Electron affinity, ionisation energy and minimum direct gap of films with (010) faces that contain oxygen from calculation

Here we gather the calculated electron affinity, ionisation energy and minimum direct gap of 9 films with (010) faces that contain oxygen. Every value was obtained with PBEsol using GPAW.

| crystal | crystal structure | film | electron affinity (eV) | ionisation energy (eV) | minimum direct gap (eV) |
|---|---|---|---|---|---|
| TiO2(010) | Pbca | 4.6 Å | 4.695 | 8.092 | 3.451 |
| MgV2O6(010) | C2/m | 3.5 Å | 4.932 | 7.347 | 2.445 |
| TaVO5(010) | P2_1/m | 7.4 Å | 4.975 | 6.657 | 1.766 |
| Sr2ZnWO6(010) | P2_1/c | 11.2 Å | 3.832 | 6.079 | 2.249 |
| CdPbO2(010) | P2_1/m | 8.0 Å | 3.120 | 5.201 | 2.163 |
| Ba2LaSbO6(010) | C2/m | 9.1 Å | 3.031 | 5.072 | 2.041 |
| Sn2PbO3(010) | P2_1/m | 3.9 Å | 3.411 | 5.001 | 1.620 |
| MgZnO2(010) | C2/m | 4.5 Å | 4.330 | 4.486 | 0.210 |
| SrCa3O4(010) | C2/m | 8.6 Å | 1.417 | 3.413 | 1.996 |

The two ends of the table in electron affinity are TaVO5(010), with 4.975 eV, and SrCa3O4(010), with 1.417 eV, the former having the largest electron affinity and the latter the smallest electron affinity. A general trend links the two properties, in that a higher ionisation energy usually comes with a larger electron affinity.

Compare CdPbO2(010) with MgZnO2(010): CdPbO2(010) has the higher ionisation energy, 5.201 eV against 4.486 eV, while its electron affinity of 3.120 eV is smaller than the 4.330 eV of MgZnO2(010). A further exception is TiO2(010): its ionisation energy of 8.092 eV is higher than the 6.657 eV of TaVO5(010), yet its electron affinity, 4.695 eV, is smaller than that of TaVO5(010), 4.975 eV.